Mean nearest-neighbour distance and density in a set of crystals that contain oxygen

Using UPET 0.3.1 at the PET-OMAD-S level, I obtained the mean nearest-neighbour distance and density for 9 crystals that contain oxygen, as tabulated below. I list the mean atomic mass for reference. It follows from the chemical formula rather than from the calculations.

```
crystal,mean nearest-neighbour distance (Å),mean atomic mass (u),density (g/cm³)
HfO2 (Pca2_1),2.0543,70.2,10.67
BiSbO4 (P-4m2),2.1824,65.8,8.61
YTaO4 (Pmn2_1),1.9397,55.6,4.26
HfAl2PbO6 (R32),1.9696,53.6,8.55
AlGaIn2O6 (Cm),1.9272,42.2,6.15
Cd2B2O5 (P-1),1.5551,36.3,5.15
Nb2SbPO10 (Pm),1.7877,35.6,4.27
Sc2SO2 (P6_3/mmc),2.2085,30.8,3.86
TiSiGeO6 (P2),1.6816,27.2,2.71
```

In terms of density, HfO2 (10.67 g/cm³) and TiSiGeO6 (2.71 g/cm³) mark the two ends of the set. Crystals with a higher mean atomic mass tend to have a higher density as well.

An exception: YTaO4 has a higher mean atomic mass than AlGaIn2O6 (55.6 u against 42.2 u), yet its density of 4.26 g/cm³ is lower than the 6.15 g/cm³ of AlGaIn2O6. Although the atoms of YTaO4 are heavier, it is the less dense of the two, because they take up more room: 21.709 Å³ per atom against 11.405 Å³ for AlGaIn2O6. Since density is the mean atomic mass divided by the volume per atom, this larger volume fully accounts for the result. Calculations of this type leave open whether each crystal can be made. Several of them are known only on paper.